Calculated change in volume per atom and maximum gap near the Fermi level of point defects in crystals that contain magnesium

This table holds change in volume per atom and maximum gap near the Fermi level of 7 point defects in crystals that contain magnesium, all worked out by calculation in VASP with PBEsol.

```
crystal   crystal structure                      defect  change in volume (%)  max. gap near the Fermi level (eV)
Mg3ZnO4                Cmmm  Ag-doped, cell of 32 atoms                   2.2                                 1.8
MgZnSiO4               Imma  Sb-doped, cell of 28 atoms                   4.6                                 1.1
Lu2MgS4              spinel  Ga-doped, cell of 28 atoms                  -0.9                                 1.1
MgTe               wurtzite                    12.5% Ga                  -0.1                                 0.9
MgPbO3                  R3c  Ga-doped, cell of 40 atoms                   0.3                                 0.9
Mg2MnSe3               Immm  Sb-doped, cell of 36 atoms                   0.9                                 0.7
MgIn2S4            I4_1/amd  Sb-doped, cell of 28 atoms                   2.4                                 0.4
```

Of the crystals listed, Sb-doped MgZnSiO4 has the largest change in volume per atom (4.6 %). The smallest belongs to Ga-doped Lu2MgS4 (-0.9 %). In this set, the change in volume per atom does not follow the maximum gap near the Fermi level in any clear way.